**Maximum gap near the Fermi level and change in volume per atom of point defects in crystals that contain phosphorus: calculated values**

The following table covers 20 point defects in crystals that contain phosphorus. The maximum gap near the Fermi level and change in volume per atom given there were calculated in the unnamed plane-wave code with PBEsol.

\begin{tabular}{lrrrr}
\hline
crystal & crystal structure & defect & max. gap near the Fermi level (eV) & change in volume (\%) \\
\hline
AuPO4 & C2/c & 6.25\% Se & 1.9 & 7.636 \\
BP & wurtzite & 4.17\% Sn & 0.7 & 3.716 \\
Al2GaAs2P & Cm & 25\% Te & 1.2 & 3.117 \\
GaP & zinc blende & 6.25\% Bi & 1.1 & 2.838 \\
CdGeP2 & I-42d & Bi-doped, cell of 40 atoms & 0.3 & 2.480 \\
Ga2AsP & P-4m2 & 12.5\% Hg & 0.3 & 2.357 \\
InP & wurtzite & 5.56\% Sb & 0.5 & 1.768 \\
Al4As3P & P-43m & 8.33\% Sn & 0.6 & 1.732 \\
AlGaIn4P6 & Cm & Pb-doped, cell of 48 atoms & 0.6 & 1.022 \\
Ga5As3P2 & R3m & S-doped, cell of 40 atoms & 0.4 & 0.823 \\
Al2Ga4AsP5 & Pmm2 & 6.25\% Cd & 1.2 & 0.775 \\
Al2AsP & Cm & Sn-doped, cell of 72 atoms & 0.7 & 0.722 \\
GaAlP2 & P3m1 & 2.78\% Se & 1.4 & 0.522 \\
ZnSnP2 & I-42d & Si-doped, cell of 32 atoms & 0.5 & 0.292 \\
BaLiP & P-62m & 11.1\% Se & 0.8 & -0.031 \\
CdSnP2 & I-42d & Ga-doped, cell of 32 atoms & 0.2 & -0.581 \\
Al4GaInAs2P4 & C2 & S-doped, cell of 36 atoms & 1.3 & -0.656 \\
Al5As2P3 & I-4m2 & Si-doped, cell of 50 atoms & 1.3 & -0.658 \\
Al6Sb3As2P & P31m & 16.7\% Se & 0.3 & -1.581 \\
K4ZnP2 & R-3m & Eu-doped, cell of 28 atoms & 0.9 & -1.826 \\
\hline
\end{tabular}

The maximum gap near the Fermi level is largest for AuPO4 with 6.25% Se and smallest for Ga-doped CdSnP2, at 1.9 eV and 0.2 eV. The change in volume per atom does not follow the maximum gap near the Fermi level in any clear way here.